## Results for crystals of two elements: basal-plane product of resistivity and mean free path, mean nearest-neighbour distance and basal-plane Drude plasma energy

The following table holds the basal-plane product of resistivity and mean free path, mean nearest-neighbour distance and basal-plane Drude plasma energy of 12 crystals of two elements. Each value was obtained from an r2SCAN calculation in the unnamed plane-wave code.

```
crystal	structure	basal-plane product of resistivity and mean free path (×10⁻¹⁶ Ω m²)	mean nearest-neighbour distance (Å)	basal-plane Drude plasma energy (eV)
Si2N	rutile	27.8	1.620	4.016
W2P3	P-6m2	20.3	2.328	3.577
Cu3Pt2	P-3m1	19.8	2.472	2.959
Ta3C2	R-3m	17.6	2.189	4.504
OsO2	rutile	15.5	1.945	3.562
CuPt	NiAs type	8.1	2.439	5.010
In5Ag	P4/mmm	7.6	3.141	9.609
RhW	P4/mmm	7.5	2.736	7.447
TiAl	WC type	7.1	2.846	5.292
Ag3Ir	P-6m2	7.1	2.784	7.793
Al4Ag	I4/mmm	6.7	2.815	9.883
TaC2	P6/mmm	4.7	2.047	10.137
```

The basal-plane Drude plasma energy is highest for TaC2 (10.137 eV). It is lowest for Cu3Pt2 (2.959 eV). The basal-plane product of resistivity and mean free path mostly falls as the basal-plane Drude plasma energy rises. In5Ag and TiAl form an exception. The basal-plane Drude plasma energy of In5Ag (9.609 eV) is higher than that of TiAl (5.292 eV). Even so, the basal-plane product of resistivity and mean free path of In5Ag (7.6 ×10⁻¹⁶ Ω m²) is larger than that of TiAl (7.1 ×10⁻¹⁶ Ω m²).